All 15 films that contain carbon in the table were calculated in CP2K 2026.2 with rev-vdW-DF2, and the work function and density of states near the Fermi level given are the resulting values. For the structures, we used geometries relaxed with PBE.

| crystal | crystal structure | film | work function (eV) | DOS within 0.2 eV of the Fermi level (states/eV per atom) |
|---|---|---|---|---|
| Si3SnC2(11-20) | P3m1 | 7.0 Å | 4.5 | 0.177 |
| Nb2MoCN2(11-20) | P-6m2 | 5.9 Å | 4.3 | 0.648 |
| TiNb2CN2(110) | I4mm | 4.4 Å | 3.6 | 0.587 |
| HfTaC2(11-20) | R-3m | 9.7 Å | 4.1 | 0.385 |
| Hf3CN2(110) | I4/mmm | 6.9 Å | 3.0 | 0.229 |
| Si2Ge2SnC(100) | Imm2 | 5.8 Å | 5.0 | 0.298 |
| VAlC2(11-20) | P3m1 | 5.1 Å | 4.3 | 0.383 |
| Ta2NbV2C5(010) | Immm | 8.8 Å | 4.2 | 0.475 |
| SnGeSiC(11-20) | P3m1 | 5.6 Å | 4.8 | 0.371 |
| Hf2Ti2CN(010) | Cmmm | 15.3 Å | 3.6 | 0.704 |
| TaSiC2(11-20) | R3m | 9.6 Å | 4.3 | 0.245 |
| HfNbC2(11-20) | R-3m | 6.4 Å | 4.0 | 0.421 |
| MoSiC2(11-20) | P6_3mc | 4.7 Å | 4.9 | 0.330 |
| Si5Ge3C2(100) | I-4m2 | 5.4 Å | 5.2 | 0.407 |
| ZrTa2C3(010) | Pmmn | 4.6 Å | 3.5 | 0.362 |

Knowing the density of states near the Fermi level of a crystal in this table tells one little about its work function. In this set, Hf3CN2(110) has the smallest work function, at 3.0 eV, and Si5Ge3C2(100) the largest work function, at 5.2 eV. Averaged over the 3 entries that contain germanium, the work function comes to 5.0 eV, against 4.0 eV for the remaining crystals.